Below are mean nearest-neighbour distance and density of 11 crystals of space group R-3m. None of the values is measured. They were computed in VASP with optB86b-vdW. Unlike the other columns, the mean atomic mass is taken from the formula.

```
crystal   mean nearest-neighbour distance (Å)  mean atomic mass (u)  density (g/cm³)
NaHF2                                   1.438                    15            2.167
GaAlN2                                  2.061                    31            5.785
ScGaN2                                  2.174                    36            5.671
CdCN2                                   1.521                    38            4.759
ZrTiC2                                  2.236                    41            5.874
ZrHfO4                                  2.188                    56            8.499
As                                      2.557                    75            5.679
Pb2SeS                                  3.005                   131            7.887
GaPb                                    3.223                   138            8.886
Bi3SbTe6                                3.091                   151            7.376
Bi                                      3.096                   209            9.795
```

The density and the mean nearest-neighbour distance tend to rise together. Crystals with a higher density mostly have a larger mean nearest-neighbour distance. Not every pair fits. For ZrHfO4, the density is 8.499 g/cm³, higher than the 5.679 g/cm³ of As. Its mean nearest-neighbour distance of 2.188 Å is smaller than the 2.557 Å of As.